The table below lists the defect formation energy and maximum gap near the Fermi level of 13 point defects in crystals that contain gallium. I calculated all values with PBE in VASP 6.6.1.

```
crystal	crystal structure	defect	defect formation energy (eV)	max. gap near the Fermi level (eV)
GaAlN2	P3m1	Al interstitial, +2% biaxial strain in the (0001) plane, cell of 33 atoms	6.9	1.271
Ga3InN4	Pm	Ga vacancy (site 3 of 3), cell of 31 atoms	6.8	0.674
Al3GaO6	R3	Ga-on-Al antisite (site 2 of 3), cell of 40 atoms	3.1	4.355
AlGa4In3P8	Pm	P vacancy (site 8 of 8), cell of 31 atoms	2.6	0.304
Ga2Se3	Cc	Se vacancy (site 3 of 3), cell of 29 atoms	2.4	1.252
CsGaS2	C2/c	S vacancy, cell of 31 atoms	2.3	2.217
Ga2SeS	–	Se vacancy, sheet, cell of 47 atoms	2.1	1.627
Ga3AlN4	P-43m	Ga-on-Al antisite, cell of 32 atoms	1.9	2.019
Sc2AlGaN4	P4/mmm	Al-on-Sc antisite, cell of 32 atoms	1.2	0.224
LaSc2GaO6	R3	O interstitial, cell of 41 atoms	1.1	4.020
AlGa3In2N6	P3m1	N vacancy (site 1 of 6), cell of 35 atoms	1.1	0.728
GaAlP2	R3m	Ga-on-Al antisite, cell of 28 atoms	0.4	1.631
Al4Ga3As7	R3m	Al-on-Ga antisite (site 1 of 3), cell of 42 atoms	-0.3	0.869
```

I find the largest maximum gap near the Fermi level for the Ga-on-Al antisite in Al3GaO6 (4.355 eV) and the smallest for the Al-on-Sc antisite in Sc2AlGaN4 (0.224 eV). In this table I find no clear relation between the maximum gap near the Fermi level and the defect formation energy. For the Al interstitial in GaAlN2 the maximum gap near the Fermi level is 1.271 eV, for the Se vacancy in Ga2Se3 it is 1.252 eV, nearly the same value. The defect formation energy, in contrast, is 6.9 eV for the Al interstitial in GaAlN2 and 2.4 eV for the Se vacancy in Ga2Se3. For these neutral defects, the energies assume that atoms are exchanged with the pure elements.